Results for crystals of space group Imm2: band gaps

This table collects calculated band gaps for 6 crystals of space group Imm2, obtained with GFN1-xTB in tblite 0.8.0. Before these calculations, all structures had been relaxed with r2SCAN. The mean atomic mass is not a calculated result but follows from the formula.

| crystal | band gap (eV) | mean atomic mass (u) |
|---|---|---|
| TiSi4C5 | 0.880 | 22.0 |
| Si4GeC5 | 2.020 | 24.5 |
| Si4SnC5 | 1.810 | 29.1 |
| TaSi4C5 | 0.000 | 35.3 |
| Si3Ge2 | 0.166 | 45.9 |
| Ge9Sn | 0.000 | 77.2 |

In this table, the mean atomic mass tends to fall as the band gap rises. Si4GeC5 has a larger band gap than TiSi4C5 (2.020 eV against 0.880 eV), yet its mean atomic mass is higher: 24.5 u against 22.0 u.